## Crystals that contain titanium: effective electron mass, Young's modulus and elastic constant C33

For 7 crystals that contain titanium, the table gives the effective electron mass, Young's modulus and elastic constant C33 as calculated with PBEsol in VASP.

| crystal | structure | electron mass (mₑ) | Young's modulus (GPa) | C33 (GPa) |
|---|---|---|---|---|
| Sr2HfTiO6 | P4/mmm | 0.6 | 274.29 | 359.74 |
| TiBN2Cl | I-4m2 | 1.5 | 85.21 | 308.15 |
| Ba2TiPbO6 | P4/mmm | 0.3 | 219.03 | 260.97 |
| Ba2TiPbO6 | P4mm | 0.4 | 186.32 | 161.42 |
| TiO2 | P3_121 | 1.2 | 35.01 | 54.95 |
| TiSnS4 | I-4 | 0.6 | 24.57 | 36.98 |
| CsTiTlBr6 | P3m1 | 1.8 | 9.12 | 13.07 |

As a rule, where the elastic constant C33 is higher, the Young's modulus is higher too. The tendency does not hold for TiBN2Cl and Ba2TiPbO6 (P4/mmm). With 308.15 GPa against 260.97 GPa, TiBN2Cl has the higher elastic constant C33, yet its Young's modulus (85.21 GPa) is lower than that of Ba2TiPbO6 (P4/mmm) (219.03 GPa).